Below, 8 films with (0001) faces are listed together with their band gap, ionisation energy and electron affinity, which were obtained from PW91 calculations in GPAW. Before the values were calculated, the structures were relaxed with PBE.

```
crystal           crystal structure                    film  band gap (eV)  ionisation energy (eV)  electron affinity (eV)
Si15As2N18(0001)                  –  7 Å, As at the surface            1.1                    5.38                   4.231
Si15P2N18(0001)                   –   7 Å, P at the surface            1.5                    5.84                   4.375
Si15Sb2N18(0001)                  –  7 Å, Sb at the surface            1.5                    5.26                   3.785
Y2O3(0001)                     R-3c                   5.1 Å            1.9                    3.41                   1.487
Ga2O3(0001)                    R-3c                   4.5 Å            2.3                    6.26                   3.997
Si3N4(0001)                  P6_3/m                   5.9 Å            2.3                    6.20                   3.938
SiO2(0001)                   P3_121                   9.2 Å            3.8                    8.18                   4.397
Al2O3(0001)                    R-3c                   6.6 Å            4.9                    6.91                   2.024
```

Of all entries, SiO2(0001) has the highest ionisation energy, at 8.18 eV, while Y2O3(0001) has the lowest, at 3.41 eV. Crystals with a higher ionisation energy tend to have a larger band gap as well. An exception is found in Si15As2N18(0001) and Y2O3(0001): the ionisation energy of Si15As2N18(0001) is higher (5.38 eV against 3.41 eV), yet its band gap is smaller (1.1 eV against 1.9 eV).